For 11 films with (11-20) faces that contain silver, the surface energy and mean nearest-neighbour distance given below were calculated with EAM in LAMMPS.

| crystal | crystal structure | film | surface energy (J/m²) | mean nearest-neighbour distance (Å) |
|---|---|---|---|---|
| AgPt(11-20) | WC type | 8.4 Å | 1.805 | 2.64 |
| Cu3AgPt(11-20) | R3m | 8.2 Å | 1.717 | 2.54 |
| AgW2(11-20) | CdI2 type | 4.6 Å | 1.600 | 2.71 |
| CoAg(11-20) | WC type | 6.7 Å | 1.287 | 2.54 |
| AgAu2Pd(11-20) | P-6m2 | 8.7 Å | 1.266 | 2.72 |
| Al3Cu3Ag(11-20) | R3m | 6.9 Å | 1.254 | 2.61 |
| Al2CuAg(11-20) | R3m | 8.6 Å | 1.212 | 2.66 |
| Ag6Au(11-20) | R-3 | 3.8 Å | 1.169 | 2.73 |
| Ag3Au(11-20) | R-3m | 4.4 Å | 1.125 | 2.74 |
| AgAu(11-20) | WC type | 8.6 Å | 1.123 | 2.75 |
| Ag(11-20) | R-3m | 7.1 Å | 1.079 | 2.81 |

AgPt(11-20) has the highest surface energy in the table, at 1.805 J/m², and Ag(11-20) the lowest, at 1.079 J/m². Crystals with a higher surface energy tend to have a smaller mean nearest-neighbour distance. One departure from this trend concerns AgW2(11-20) and Al3Cu3Ag(11-20). Although the surface energy of AgW2(11-20) is higher (1.600 J/m² versus 1.254 J/m²), its mean nearest-neighbour distance is larger (2.71 Å versus 2.61 Å). Crystals that contain gold, 4 in number, average 1.171 J/m² in surface energy, while the remainder average 1.422 J/m².